Computed surface energy, mean nearest-neighbour distance, density of states near the Fermi level and work function for films with (001) faces that contain selenium

The following table gives surface energy, mean nearest-neighbour distance, density of states near the Fermi level and work function for 14 films with (001) faces that contain selenium. The values were obtained from PBEsol calculations performed with the unnamed code.

```
crystal        crystal structure    film  surface energy (J/m²)  mean nearest-neighbour distance (Å)  DOS within 0.2 eV of the Fermi level (states/eV per atom)  work function (eV)
YSe(001)               rock salt  17.1 Å                   0.53                               2.7845                                                      0.459                2.71
ThBiSe(001)               P4/nmm   8.7 Å                   0.71                               3.1131                                                      0.536                3.28
TiSe(001)                   Pnma  12.3 Å                   1.28                               2.4998                                                      1.099                4.03
NiSbSe(001)                P2_13  12.1 Å                   0.64                               2.4328                                                      0.465                4.65
MnSe2(001)                  Pa-3   8.7 Å                   0.73                               2.3632                                                      0.617                4.76
PdSe2(001)                  Pa-3  15.8 Å                   0.37                               2.4650                                                      0.568                4.89
GaMo4Se8(001)              F-43m  15.2 Å                   0.45                               2.4337                                                      0.517                4.93
NbPSe(001)                  Immm  18.6 Å                   1.20                               2.5063                                                      0.514                4.98
NbVSe4(001)               P2_1/c  11.5 Å                   0.67                               2.3960                                                      0.580                5.02
Co3Se4(001)                 C2/m  10.6 Å                   1.28                               2.2727                                                      0.908                5.05
CuPSe(001)                  Pnma  10.7 Å                   1.12                               2.2188                                                      0.475                5.10
HfVSe4(001)               P2_1/c   8.9 Å                   0.69                               2.4229                                                      0.457                5.12
Ni3Se4(001)                 C2/m  15.8 Å                   1.04                               2.3319                                                      0.641                5.21
CsSeO4(001)             I4_1/amd  14.6 Å                   0.10                               1.8911                                                      1.346                7.38
```

Work function and mean nearest-neighbour distance broadly run against each other in this set, with a larger work function usually matched by a smaller mean nearest-neighbour distance. The tendency does not hold for NbPSe(001) compared with NiSbSe(001). Although the work function of NbPSe(001) is larger, 4.98 eV as opposed to 4.65 eV, its mean nearest-neighbour distance of 2.5063 Å is larger than the 2.4328 Å of NiSbSe(001).